This table lists the density, effective electron mass and mean nearest-neighbour distance of 9 crystals of four elements, as calculated with PBE in the unnamed code. The column for mean atomic mass is derived from the formula alone.

```
crystal,structure,density (g/cm³),electron mass (mₑ),mean nearest-neighbour distance (Å),mean atomic mass (u)
Sr3Nb2CdO9,P-3m1,5.44,0.9,2.141,47.00
Sr3Ti2SnO9,P4/mmm,5.39,0.6,2.137,41.42
CsLiCdF4,P4/mmm,3.73,0.6,2.380,46.89
LaYAl2O6,P4/mmm,5.88,0.5,2.035,37.78
LaLuTa2S8,Cm,5.38,0.5,2.445,77.69
SrBiSbO6,P312,5.99,0.4,2.102,57.15
Ti2Ge3SnO9,P4/mmm,5.21,0.3,2.097,38.42
Y2Ga9InN12,P1,5.74,0.1,1.986,45.34
ZnBe3Hg2Te6,P3m1,6.19,0.1,2.558,104.93
```

- As a rule, a larger mean nearest-neighbour distance goes with a higher mean atomic mass in this table, though not in every case.
- CsLiCdF4 and SrBiSbO6 go against this tendency. The mean nearest-neighbour distance of CsLiCdF4 is larger (2.380 Å against 2.102 Å), but its mean atomic mass is lower (46.89 u against 57.15 u).
- Mean nearest-neighbour distance ranges from 1.986 Å for Y2Ga9InN12 to 2.558 Å for ZnBe3Hg2Te6.